### Comparing mean nearest-neighbour distance, density, maximum atomic spin moment and band gap in crystals that contain oxygen

The table below lists the mean nearest-neighbour distance, density, maximum atomic spin moment and band gap of 7 crystals that contain oxygen. All values were calculated with mBEEF in VASP 6.6.1.

```
crystal            mean nearest-neighbour distance (Å)  density (g/cm³)  max. spin moment of an atom (μB)  band gap (eV)
FeO (rock salt)                                   2.14             6.11                             3.689          0.000
SrEuTi2O6 (I-42m)                                 2.09             6.01                             6.604          0.000
SrRuO3 (I4/mcm)                                   2.10             6.43                             1.406          0.000
MgFeO2 (P4/mmm)                                   2.11             4.86                             3.669          0.000
HfVO4 (P-42_1m)                                   1.94             7.33                             1.089          0.397
NiO (R-3m)                                        2.09             6.82                             1.571          2.264
Mg3FeO4 (Pm-3m)                                   2.11             4.24                             3.653          0.000
```

As a rule, crystals with a larger band gap have a smaller mean nearest-neighbour distance, though the rule does not hold in every case. One exception is given by NiO and HfVO4, with values of band gap of 2.264 eV and 0.397 eV and values of mean nearest-neighbour distance of 2.09 Å and 1.94 Å. Here the crystal with the larger band gap, NiO, has the larger mean nearest-neighbour distance.